The longitudinal speed of sound, Debye temperature and effective electron mass of crystals of three elements

Calculations with PBEsol in VASP provide the longitudinal speed of sound, Debye temperature and effective electron mass of the 15 crystals of three elements gathered in the table below.

```json
[
  {"crystal": "Mg4ZnO5", "structure": "I4/m", "longitudinal speed of sound (km/s)": 8.6, "elastic Debye temperature (K)": 803, "electron mass (mₑ)": 0.32},
  {"crystal": "CaSiF6", "structure": "Fm-3m", "longitudinal speed of sound (km/s)": 6.6, "elastic Debye temperature (K)": 455, "electron mass (mₑ)": 0.62},
  {"crystal": "SrCa2S3", "structure": "P-3m1", "longitudinal speed of sound (km/s)": 6.0, "elastic Debye temperature (K)": 407, "electron mass (mₑ)": 0.40},
  {"crystal": "GaInP2", "structure": "P-4m2", "longitudinal speed of sound (km/s)": 5.3, "elastic Debye temperature (K)": 350, "electron mass (mₑ)": 0.08},
  {"crystal": "GaIn3P4", "structure": "Pmm2", "longitudinal speed of sound (km/s)": 5.0, "elastic Debye temperature (K)": 320, "electron mass (mₑ)": 0.06},
  {"crystal": "MgAs2O6", "structure": "C2/m", "longitudinal speed of sound (km/s)": 5.0, "elastic Debye temperature (K)": 430, "electron mass (mₑ)": 0.42},
  {"crystal": "Mg2PI", "structure": "R-3m", "longitudinal speed of sound (km/s)": 4.7, "elastic Debye temperature (K)": 311, "electron mass (mₑ)": 0.26},
  {"crystal": "LaNiSb", "structure": "half-Heusler", "longitudinal speed of sound (km/s)": 4.3, "elastic Debye temperature (K)": 271, "electron mass (mₑ)": 0.53},
  {"crystal": "PbGeO3", "structure": "C2/m", "longitudinal speed of sound (km/s)": 3.6, "elastic Debye temperature (K)": 217, "electron mass (mₑ)": 0.61},
  {"crystal": "InAuS2", "structure": "R-3m", "longitudinal speed of sound (km/s)": 3.6, "elastic Debye temperature (K)": 176, "electron mass (mₑ)": 0.19},
  {"crystal": "BaSeS", "structure": "Cc", "longitudinal speed of sound (km/s)": 3.5, "elastic Debye temperature (K)": 178, "electron mass (mₑ)": 0.27},
  {"crystal": "CdPb2Cl6", "structure": "P-31m", "longitudinal speed of sound (km/s)": 3.3, "elastic Debye temperature (K)": 166, "electron mass (mₑ)": 0.38},
  {"crystal": "Cd6Te5S", "structure": "P31m", "longitudinal speed of sound (km/s)": 3.3, "elastic Debye temperature (K)": 164, "electron mass (mₑ)": 0.06},
  {"crystal": "Pb3Te2S", "structure": "P-3m1", "longitudinal speed of sound (km/s)": 3.2, "elastic Debye temperature (K)": 196, "electron mass (mₑ)": 0.12},
  {"crystal": "BaPbTe2", "structure": "P4/mmm", "longitudinal speed of sound (km/s)": 3.0, "elastic Debye temperature (K)": 164, "electron mass (mₑ)": 0.14}
]
```

Averaged over the 3 crystals that contain magnesium, the Debye temperature comes to 515 K, compared with 255 K for the remainder. The Debye temperature broadly follows the longitudinal speed of sound, so that crystals whose longitudinal speed of sound is higher tend to have a Debye temperature that is higher too. Compare InAuS2 and Pb3Te2S. Although the longitudinal speed of sound of InAuS2 is higher (3.6 km/s against 3.2 km/s), its Debye temperature (176 K) is lower than the 196 K of Pb3Te2S.